**Band gap, surface energy, electron affinity and ionisation energy in films that contain chlorine**

Listed below are 11 films that contain chlorine with their band gap, surface energy, electron affinity and ionisation energy, as computed with r2SCAN in GPAW.

| crystal | crystal structure | film | band gap (eV) | surface energy (J/m²) | electron affinity (eV) | ionisation energy (eV) |
|---|---|---|---|---|---|---|
| BaCSNCl(010) | P2_1/m | 7.0 Å | 4.3 | 0.343 | 1.341 | 5.6 |
| LiCl(110) | rock salt | 5.4 Å | 5.3 | 0.443 | 1.344 | 6.7 |
| Ba2PCl(11-20) | R-3m | 9.2 Å | 1.5 | 0.619 | 1.533 | 3.0 |
| CaBrCl(110) | P2/m | 7.1 Å | 5.2 | 0.298 | 2.099 | 7.3 |
| Ba2TlPCl2(11-20) | P-6m2 | 4.4 Å | 0.7 | 0.360 | 2.300 | 3.0 |
| CaCl2(010) | Pnnm | 16.2 Å | 5.8 | 0.313 | 2.311 | 8.2 |
| CsCrCl3(100) | C2/m | 6.2 Å | 0.9 | 0.135 | 2.627 | 3.5 |
| PbClF(11-20) | P6_3/mmc | 6.4 Å | 3.7 | 0.390 | 2.727 | 6.5 |
| YTeCl(11-20) | P6_3mc | 6.4 Å | 1.9 | 0.549 | 3.302 | 5.2 |
| PbCl2(010) | Pnma | 9.0 Å | 4.0 | 0.156 | 3.393 | 7.4 |
| Rb2TeCl6(111) | Fm-3m | 18.3 Å | 2.8 | 0.072 | 3.466 | 6.3 |

CaCl2(010) has the largest band gap in the table, 5.8 eV. The smallest value, 0.7 eV, belongs to Ba2TlPCl2(11-20). Where the band gap is larger, the ionisation energy is mostly higher too. Contrary to this tendency, the ionisation energy of BaCSNCl(010) (5.6 eV) is lower than that of PbClF(11-20) (6.5 eV), even though the band gap of BaCSNCl(010) (4.3 eV) is larger than that of PbClF(11-20) (3.7 eV).